# Calculated band gap and ionisation energy of films that contain potassium

For 8 films that contain potassium, the band gap and ionisation energy were calculated with HSE06 in Quantum ESPRESSO. The results follow. All structures had been relaxed with PBEsol before these calculations.

\begin{tabular}{lrrrr}
\hline
crystal & crystal structure & film & band gap (eV) & ionisation energy (eV) \\
\hline
CsKH2(001) & – & 11 Å, Cs at the surface & 2.0 & 2.549 \\
RbKH2(001) & – & 11 Å, Rb at the surface & 3.2 & 3.827 \\
KH(001) & – & 11 Å, K at the surface & 3.9 & 4.506 \\
KHS(110) & Pmc2\_1 & 4.1 Å & 3.9 & 4.964 \\
KNaH2(001) & – & 11 Å, Na at the surface & 3.8 & 5.026 \\
K2SCl2O5(010) & – & 11 Å, S at the surface & 4.7 & 7.061 \\
KIO3(100) & P2\_1/m & 8.3 Å & 4.7 & 7.164 \\
KClO3(010) & – & 11 Å, O at the surface & 6.9 & 7.838 \\
\hline
\end{tabular}

- Of all entries, KClO3(010) has the largest band gap, at 6.9 eV. CsKH2(001) has the smallest, at 2.0 eV.
- Where the band gap is larger, the ionisation energy is mostly higher too.
- An exception is KH(001). With a larger band gap than KNaH2(001) (3.9 eV and 3.8 eV), it has the lower ionisation energy (4.506 eV and 5.026 eV).
- Averaged over the 3 crystals that contain oxygen, the band gap is 5.4 eV. The remaining crystals average 3.4 eV.